The table below lists effective electron mass and band gap for 17 crystals that contain arsenic, all calculated with optB88-vdW in SIESTA.

```
crystal                electron mass (mₑ)  band gap (eV)
AlGa2As3 (P6_3mc)                   0.028          0.345
AlIn2AsP2 (P3m1)                    0.047          0.440
Ga6AsP5 (Cm)                        0.075          1.125
AlGa2AsP2 (P3m1)                    0.086          1.052
Al3Sb2As (I-4m2)                    0.101          0.965
RbKMg4As2S2 (C222)                  0.159          1.049
Cd2AsPSe6 (R3)                      0.166          0.828
NaSrAs (half-Heusler)               0.176          1.344
K2CuAs (Cmcm)                       0.317          1.236
Al4AsP3 (Amm2)                      0.317          1.465
BAs (wurtzite)                      0.325          1.508
Al5As3P2 (R3m)                      0.332          1.554
CdAgAsS3 (Cc)                       0.391          1.260
CdAg2HgAs2S6 (P1)                   0.467          1.124
AgHgAsS3 (Cc)                       0.576          1.022
AsF5 (P6_3/mmc)                     0.819          3.902
HfTl2As2S6 (P-3)                    1.005          1.538
```

Between AlGa2As3, at 0.028 mₑ, and HfTl2As2S6, at 1.005 mₑ, lie all other effective electron masses of the table. In most cases, a crystal whose effective electron mass is larger also has a larger band gap. AgHgAsS3 runs against this tendency: its effective electron mass of 0.576 mₑ is larger than that of NaSrAs (0.176 mₑ), yet its band gap, 1.022 eV, is smaller than the 1.344 eV of NaSrAs. Also at odds with the tendency is CdAg2HgAs2S6 relative to Al4AsP3. Its effective electron mass (0.467 mₑ) is larger than that of Al4AsP3 (0.317 mₑ), and still its band gap (1.124 eV) is smaller than the value for Al4AsP3 (1.465 eV). Split by whether they contain gallium, the crystals give mean effective electron masses of 0.063 mₑ for the 3 that do and 0.371 mₑ for the others.